Calculated formation energy, shear modulus and maximum zone-centre phonon frequency without LO shift for crystals of space group Cm

Calculations with PET-MAD-S 1.6+D3(BJ) in UPET 0.3.1 were carried out for 16 crystals of space group Cm, and the resulting formation energy, shear modulus and maximum zone-centre phonon frequency without LO shift are tabulated below.

```
crystal,formation energy (eV/atom),shear modulus (GPa),"max. phonon at Γ, no LO shift (cm⁻¹)"
W4TeS7,-0.89,34.50,411.28
WMoTeS3,-0.82,32.54,409.97
TiSn3Se2S6,-0.78,27.90,343.53
Ga3Se2S,-0.73,20.01,346.60
GaIn5Se6,-0.66,15.96,258.86
Al4GaAs5,-0.57,40.09,378.37
Al4SbAs2P,-0.49,37.59,413.15
AlIn7Te8,-0.46,13.38,333.05
Ga5InTe6,-0.44,15.74,285.98
Cd2Hg2Te3Se,-0.39,10.51,164.40
GeSn2Se4S2,-0.38,18.84,322.10
AlGa4Sb3AsP,-0.30,35.81,345.06
Bi2Sb2Te5Se,-0.24,15.93,173.33
AlGa3Bi2As2,-0.19,32.97,343.02
Sb4Te4SeS,-0.18,18.80,228.55
SnPI,-0.09,12.75,324.84
```

The shear modulus ranges from 10.51 GPa for Cd2Hg2Te3Se to 40.09 GPa for Al4GaAs5. Crystals with a higher shear modulus tend to have a higher maximum zone-centre phonon frequency without LO shift as well.

This does not hold for Sb4Te4SeS and AlIn7Te8. The shear modulus of Sb4Te4SeS is higher, 18.80 GPa against 13.38 GPa, while its maximum zone-centre phonon frequency without LO shift is lower, 228.55 cm⁻¹ against 333.05 cm⁻¹. Ga5InTe6 and Bi2Sb2Te5Se have nearly the same shear modulus (15.74 GPa and 15.93 GPa), but their maximum zone-centre phonon frequency without LO shift differs clearly (285.98 cm⁻¹ and 173.33 cm⁻¹).